# Table of lattice parameter a and formation energy for crystals with the rock-salt structure

For 8 crystals with the rock-salt structure, the table gives the lattice parameter a and formation energy as calculated with vdW-DF-cx in SIESTA 5.4.2.

```
crystal   a (Å)  formation energy (eV/atom)
NaSi     5.8721                      0.8696
CuSe     5.1491                     −0.0147
GeSe     5.6726                     −0.3016
LuBi     6.1547                     −0.7726
YBi      6.2543                     −1.0001
SnO      5.0931                     −1.0664
MgSe     5.5167                     −1.3793
BaS      6.3726                     −2.4205
```

Across these crystals, the formation energy gives no clear indication of the lattice parameter a. Of the crystals listed, BaS has the largest lattice parameter a, at 6.3726 Å, and SnO the smallest lattice parameter a, at 5.0931 Å.